## Crystals of three elements: calculated shear modulus, Poisson's ratio, longitudinal speed of sound and formation energy

For 6 crystals of three elements, the shear modulus, Poisson's ratio, longitudinal speed of sound and formation energy were calculated with revPBE+D3 in SIESTA. The results are given in the following table.

| crystal | structure | shear modulus (GPa) | Poisson's ratio | longitudinal speed of sound (km/s) | formation energy (eV/atom) |
|---|---|---|---|---|---|
| Sr2CaO3 | P-3m1 | 62.74 | 0.220 | 6.23 | -2.95 |
| GaIn2As3 | I-4m2 | 28.01 | 0.289 | 4.23 | -0.30 |
| GaIn2Sb3 | I-4m2 | 22.81 | 0.285 | 3.74 | -0.15 |
| Zn2CdTe3 | C222_1 | 15.90 | 0.349 | 3.50 | -0.31 |
| Na9SbP2 | Immm | 12.31 | 0.240 | 3.90 | -0.36 |
| Cd3SeS2 | Imm2 | 12.07 | 0.397 | 3.74 | -0.70 |

The highest Poisson's ratio in the table belongs to Cd3SeS2 (0.397). The lowest belongs to Sr2CaO3 (0.220). The Poisson's ratio tends to decrease as the longitudinal speed of sound increases. Crystals whose longitudinal speed of sound is higher mostly show a lower Poisson's ratio. One exception is GaIn2As3, compared with GaIn2Sb3. Although the longitudinal speed of sound of GaIn2As3 is higher (4.23 km/s against 3.74 km/s), its Poisson's ratio (0.289) is higher than that of GaIn2Sb3 (0.285).